### Table of maximum zone-centre phonon frequency without LO shift, transverse speed of sound and elastic constant C44 for crystals of space group I4/mmm

The data set covers 10 crystals of space group I4/mmm. For each of them the maximum zone-centre phonon frequency without LO shift, transverse speed of sound and elastic constant C44 were calculated in UPET with PET-OMAD-S, and the results are listed in the table.

```
crystal   max. phonon at Γ, no LO shift (cm⁻¹)  transverse speed of sound (km/s)  C44 (GPa)
Al4Pt                                   310.18                               2.5       40.3
TaMo2                                   266.44                               2.5       72.0
SrCu2Si2                                347.14                               3.3       68.2
NbGe2                                   204.66                               3.4      123.5
Zr2HfN3                                 520.01                               3.9      107.0
Sc2PC2                                  930.95                               4.2       41.0
TiAl3                                   334.12                               4.9       89.5
MoSi2                                   411.46                               5.0      159.9
ZrTi2C3                                 674.92                               5.3      131.2
Y2Sc3N5                                 653.81                               5.3      138.9
```

Across the table, crystals with a higher transverse speed of sound tend to have a higher elastic constant C44 as well, although the trend is not strict. Set against TaMo2, Sc2PC2 breaks the pattern: with 4.2 km/s its transverse speed of sound is higher than the 2.5 km/s of TaMo2, but with 41.0 GPa its elastic constant C44 is lower than the 72.0 GPa of TaMo2.